Below are 10 crystals of three elements with their Poisson's ratio and formation energy. All values were calculated with SevenNet-0 using SevenNet 0.13.0.

| crystal | structure | Poisson's ratio | formation energy (eV/atom) |
|---|---|---|---|
| Ti2AlCu | P3m1 | 0.4242 | −0.15 |
| AlCo2W | P4/mmm | 0.3953 | −0.21 |
| TiNb2C | R-3m | 0.4004 | −0.40 |
| WMo7N8 | Cm | 0.3250 | −0.46 |
| VMoSi4 | C2/m | 0.3402 | −0.50 |
| Zn3Te2Se | P3m1 | 0.3372 | −0.55 |
| ThGeTe | I4/mmm | 0.3294 | −1.03 |
| CsGaCl3 | Fm-3m | 0.2794 | −1.51 |
| BSbO4 | P3_121 | 0.2403 | −1.65 |
| CaRuO3 | cubic perovskite | 0.3901 | −1.68 |

At −0.15 eV/atom, the formation energy of Ti2AlCu is the highest formation energy here. The lowest formation energy is that of CaRuO3, at −1.68 eV/atom. The Poisson's ratio and the formation energy mostly move together, so a higher Poisson's ratio usually means a higher formation energy. CaRuO3 and WMo7N8 go against the trend. With 0.3901 against 0.3250, CaRuO3 has the higher Poisson's ratio, yet its formation energy of −1.68 eV/atom is lower than the −0.46 eV/atom of WMo7N8. With a Poisson's ratio of 0.3953 for AlCo2W and 0.3901 for CaRuO3, the two are almost level, yet their values of formation energy differ clearly, at −0.21 eV/atom and −1.68 eV/atom.